**Table of shear modulus, formation energy and density for crystals that contain bismuth**

We calculated the shear modulus, formation energy and density of 7 crystals that contain bismuth with PBEsol, using the unnamed code, and list them in the following table.

```
crystal,shear modulus (GPa),formation energy (eV/atom),density (g/cm³)
AlIn3BiAs3 (Amm2),21.30,-0.106,5.77
Pt2Bi3Sb (R-3),36.07,-0.292,12.82
CaCuBi (Pnma),30.78,-0.491,7.51
NaBiS2 (Cccm),28.83,-0.774,5.31
CdBi2O6 (Pmn2_1),51.59,-0.829,8.13
ZnBi2O6 (Pmn2_1),43.06,-0.880,8.01
InBiF4 (Cmmm),7.15,-2.039,5.21
```

The highest shear modulus in the table belongs to CdBi2O6 (51.59 GPa), the lowest shear modulus to InBiF4 (7.15 GPa). Across the table, a higher shear modulus and a higher density generally occur together. Exceptions exist. One is NaBiS2, whose shear modulus of 28.83 GPa is higher than the 21.30 GPa of AlIn3BiAs3, while its density of 5.31 g/cm³ is lower than the 5.77 g/cm³ of AlIn3BiAs3.